### Heat capacity at 300 K, volume per atom and Grüneisen parameter of crystals of three elements

We start with a table of 14 crystals of three elements. Its columns show the heat capacity at 300 K, volume per atom and Grüneisen parameter, each calculated with Quantum ESPRESSO at the PBEsol level.

```
crystal          structure  isobaric heat capacity at 300 K (J/(K·mol of atoms))  volume per atom (Å³)  Grüneisen parameter at 300 K
ZrZnAg2            Heusler                                                  25.0                  17.2                          2.17
SrPb3S4              Pm-3m                                                  25.0                  25.8                          2.29
Sr2TeSe             P4/mmm                                                  24.9                  33.0                          1.57
Mg2AgAu             P4/mmm                                                  24.7                  17.4                          2.15
Y4Se3S               Pm-3m                                                  24.5                  22.4                          1.99
GaCuSe2              I-42d                                                  23.7                  21.4                          0.90
CaMg3S4              Pm-3m                                                  23.4                  18.8                          1.77
RbMgF3    cubic perovskite                                                  22.5                  13.4                          1.54
ZnBe3Se4             P-43m                                                  21.0                  18.2                          0.85
ScInN2                R-3m                                                  20.5                  11.8                          1.93
ZrNb3C4              Pm-3m                                                  18.7                  11.4                          1.83
ZnSiO3                 R-3                                                  17.0                   9.0                          1.46
HfTaB4                Pmmm                                                  16.4                   9.4                          1.69
Si2N2O              Cmc2_1                                                  13.9                  12.0                          0.28
```

ScInN2 and Si2N2O have nearly the same volume per atom (11.8 Å³ and 12.0 Å³), but their heat capacity at 300 K differs clearly: 20.5 J/(K·mol of atoms) against 13.9 J/(K·mol of atoms). Broadly speaking, where the volume per atom is larger, the heat capacity at 300 K is higher as well. Not every pair follows this. The heat capacity at 300 K of GaCuSe2 (23.7 J/(K·mol of atoms)) is lower than that of ZrZnAg2 (25.0 J/(K·mol of atoms)), even though GaCuSe2 has a larger volume per atom, 21.4 Å³ against 17.2 Å³. We see this again for CaMg3S4 and Mg2AgAu. Here CaMg3S4 has the larger volume per atom, 18.8 Å³ compared with 17.4 Å³ for Mg2AgAu. Even so, its heat capacity at 300 K is lower, at 23.4 J/(K·mol of atoms) as opposed to 24.7 J/(K·mol of atoms). Averaged over the 3 crystals that contain sulfur, the heat capacity at 300 K is 24.3 J/(K·mol of atoms), compared with 20.8 J/(K·mol of atoms) for the remaining crystals.